## Point defects in crystals that contain selenium: defect formation energy and gap between filled and empty levels

For 9 point defects in crystals that contain selenium, the defect formation energy and gap between filled and empty levels were calculated with rev-vdW-DF2, using Quantum ESPRESSO, and the results are collected in the table.

\begin{tabular}{lrrrr}
\hline
crystal & crystal structure & defect & defect formation energy (eV) & gap between filled and empty levels (eV) \\
\hline
MgIn2Se4 & R-3m & In interstitial, cell of 29 atoms & 1.4 & 0.000 \\
WMoSe4 & P-6m2 & W-on-Se antisite (next to 3 Mo), cell of 24 atoms & 5.7 & 0.000 \\
WSeS & P-6m2 & Se-on-S antisite, cell of 24 atoms & 0.6 & 0.891 \\
W2TeSe3 & P3m1 & H interstitial, cell of 25 atoms & 1.1 & 0.000 \\
ZrHfSe4 & P-3m1 & Zr vacancy, +1.5\% biaxial strain in the (0001) plane, cell of 23 atoms & 5.9 & 0.695 \\
PtSnSe2S2 & P3m1 & S vacancy (next to 3 Sn), cell of 23 atoms & 1.6 & 0.385 \\
WMo3Se8 & Pmm2 & Se vacancy (site 1 of 4), cell of 23 atoms & 3.0 & 0.269 \\
GeSb2Se4 & R3m & Se-on-Ge antisite, cell of 28 atoms & 1.2 & 0.089 \\
MoTeSe & P-6m2 & Mo interstitial, −0.75\% biaxial strain in the (0001) plane, cell of 25 atoms & 3.2 & 0.000 \\
\hline
\end{tabular}

For this set of crystals, knowing the defect formation energy says little about the gap between filled and empty levels. The defects are neutral, and their energies are for atoms exchanged with the pure elements.